Computed density of states near the Fermi level, net spin moment per atom, mean nearest-neighbour distance and density in crystals that contain cerium

For 9 crystals that contain cerium, we collect here the density of states near the Fermi level, net spin moment per atom, mean nearest-neighbour distance and density as obtained from PBE calculations carried out in VASP 6.6.1.

| crystal | DOS within 0.2 eV of the Fermi level (states/eV per atom) | net moment per atom (μB) | mean nearest-neighbour distance (Å) | density (g/cm³) |
|---|---|---|---|---|
| CeZnCu (Imm2) | 2.1 | 0.23 | 2.76 | 7.573 |
| Ce3Sn (Cu3Au type) | 3.0 | 0.73 | 3.39 | 8.093 |
| Ce2AlFeO6 (P4/mmm) | 1.6 | 0.35 | 2.04 | 6.974 |
| Ce2InCoAg (Pmc2_1) | 1.9 | 0.04 | 2.74 | 8.178 |
| CeCo2SiGe (I4mm) | 1.2 | 0.07 | 2.46 | 7.497 |
| Ce3Al (P6_3/mmc) | 3.4 | 0.38 | 3.03 | 7.203 |
| CeSi (Pnma) | 2.9 | 0.42 | 2.75 | 6.002 |
| Ce2BiO2 (I4/mmm) | 2.1 | 0.25 | 2.58 | 8.115 |
| CeTiSO2 (P4/mmm) | 1.3 | 0.24 | 2.23 | 5.557 |

At one end of the range stands Ce3Sn, with a net spin moment per atom of 0.73 μB, and at the other Ce2InCoAg, with 0.04 μB. On the whole, the net spin moment per atom is larger where the density of states near the Fermi level is higher, although the trend is not strict. Among the departures from this tendency is CeZnCu. Its density of states near the Fermi level of 2.1 states/eV per atom exceeds the 1.6 states/eV per atom of Ce2AlFeO6, whereas its net spin moment per atom (0.23 μB) is smaller than the 0.35 μB found for Ce2AlFeO6.

PBE usually gives volumes slightly larger than measured, and therefore densities slightly too low.